Calculated maximum atomic spin moment and density of states near the Fermi level are given here for 10 films that contain iron. The method is r2SCAN+rVV10, and the program is the unnamed code. Before these calculations, all structures were relaxed with PBE.

| crystal | crystal structure | film | max. spin moment of an atom (μB) | DOS within 0.2 eV of the Fermi level (states/eV per atom) |
|---|---|---|---|---|
| Ga2Fe3Pt3(111) | – | 8 Å, Pt at the surface | 2.9 | 0.5 |
| Fe3Co2Ni(11-20) | P-3m1 | 4.0 Å | 3.1 | 0.6 |
| Mn3Ga2Fe3(111) | – | 8 Å, Mn at the surface | 3.7 | 0.6 |
| MnFeNi(110) | I4mm | 6.9 Å | 3.9 | 0.7 |
| GaFe3(111) | – | 8 Å, Fe at the surface | 2.9 | 0.7 |
| Fe4Ni(110) | I4/m | 13.5 Å | 3.2 | 0.8 |
| Fe2O3(0001) | R-3c | 4.4 Å | 3.5 | 0.8 |
| Fe2CoNi(010) | Cm | 5.0 Å | 3.2 | 0.8 |
| FeNi(101) | P4/mmm | 6.2 Å | 3.1 | 0.8 |
| Fe3CoNiPd(010) | Amm2 | 5.6 Å | 3.3 | 0.8 |

No clear link between the density of states near the Fermi level and the maximum atomic spin moment appears in these data.